We report here the change in volume per atom and maximum gap near the Fermi level of 7 point defects in crystals that contain silicon. Each value comes from a PBE calculation run in VASP.

```
crystal    crystal structure                                           defect  change in volume (%)  max. gap near the Fermi level (eV)
HfSiC2                  P3m1                       As-doped, cell of 32 atoms                  3.88                                0.49
TiSiC2                  P3m1                       Sb-doped, cell of 48 atoms                  1.77                                0.84
SiC                     Imm2  25% N, +2.25% biaxial strain in the (110) plane                 -1.75                                1.08
ZnSiN2                   R3m                                            25% B                 -5.37                                1.33
MgSiP2                 I-42d                                           10% In                  1.99                                1.42
Si3N4                   P31c                       Se-doped, cell of 28 atoms                  5.25                                2.62
Zr2TiSiO8              I-4m2                       Nb-doped, cell of 36 atoms                 -0.71                                3.02
```

Comparing the maximum gap near the Fermi level with the change in volume per atom across the table reveals no consistent pattern. At the upper end of the maximum gap near the Fermi level column stands Nb-doped Zr2TiSiO8 with 3.02 eV. At the lower end stands As-doped HfSiC2 with 0.49 eV. The mean maximum gap near the Fermi level is 2.10 eV for the crystals outside the group of 3 that contain carbon, and 0.80 eV within that group.